## Comparison of crystals that contain hafnium by calculated density of states near the Fermi level and volume per atom

The table reports density of states near the Fermi level and volume per atom for 10 crystals that contain hafnium. These values were not measured but calculated, with PBE in CP2K.

| crystal | DOS within 0.2 eV of the Fermi level (states/eV per atom) | volume per atom (Å³) |
|---|---|---|
| HfTa2Si6 (C222) | 0.2 | 15.12 |
| Hf3Cu4Ge2 (P-62m) | 0.3 | 15.77 |
| HfTaWC3 (P3m1) | 0.3 | 11.22 |
| HfWC2 (P-3m1) | 0.4 | 11.77 |
| HfPt2Si (P2_1/m) | 0.4 | 17.24 |
| Hf3MoN2 (Imm2) | 0.5 | 14.79 |
| HfRh3 (Cu3Au type) | 0.9 | 15.36 |
| Hf5Ta (P-62m) | 1.2 | 21.87 |
| LiHf5 (P-62m) | 1.2 | 21.84 |
| ScHf (Cmmm) | 2.0 | 23.34 |

- The largest volume per atom in the table is found for ScHf (23.34 Å³), and the smallest volume per atom for HfTaWC3 (11.22 Å³).
- A broad positive relation between density of states near the Fermi level and volume per atom is seen: the crystals with a higher density of states near the Fermi level mostly show a larger volume per atom.
- An exception to this tendency is provided by Hf3MoN2 and Hf3Cu4Ge2: Hf3MoN2 has the higher density of states near the Fermi level of the two (0.5 states/eV per atom against 0.3 states/eV per atom), yet its volume per atom (14.79 Å³) is smaller than that of Hf3Cu4Ge2 (15.77 Å³).